Calculated minimum optical phonon frequency, maximum zone-centre phonon frequency without LO shift and band gap for crystals that contain sodium

For 6 crystals that contain sodium we computed the minimum optical phonon frequency, maximum zone-centre phonon frequency without LO shift and band gap with PBE in Quantum ESPRESSO, and the results are collected in the table. We list the mean atomic mass as well, but it is fixed by the formula and not computed in these runs.

```
crystal         structure  min. optical phonon at Γ (cm⁻¹)  max. phonon at Γ, no LO shift (cm⁻¹)  mean atomic mass (u)  band gap (eV)
NaPb3          Cu3Au type                            46.20                                   134                   161            0.0
NaMgAs             P4/nmm                            80.51                                   306                    41            0.9
NaHgSb           P6_3/mmc                           -53.18                                   130                   115            0.0
NaNO3                 R32                            52.19                                  1321                    17            2.9
NaMnF3   cubic perovskite                          -105.79                                   403                    27            0.2
Na2F            CdI2 type                           106.75                                   228                    22            0.0
```

A higher maximum zone-centre phonon frequency without LO shift is usually found in the crystals with a larger band gap, although not in every case. Compare NaMgAs with NaMnF3. Although NaMgAs has a larger band gap (0.9 eV versus 0.2 eV), its maximum zone-centre phonon frequency without LO shift is lower (306 cm⁻¹ versus 403 cm⁻¹). Negative values in the phonon frequency column are imaginary frequencies. Their presence shows that the structure, in the form given here, is not stable.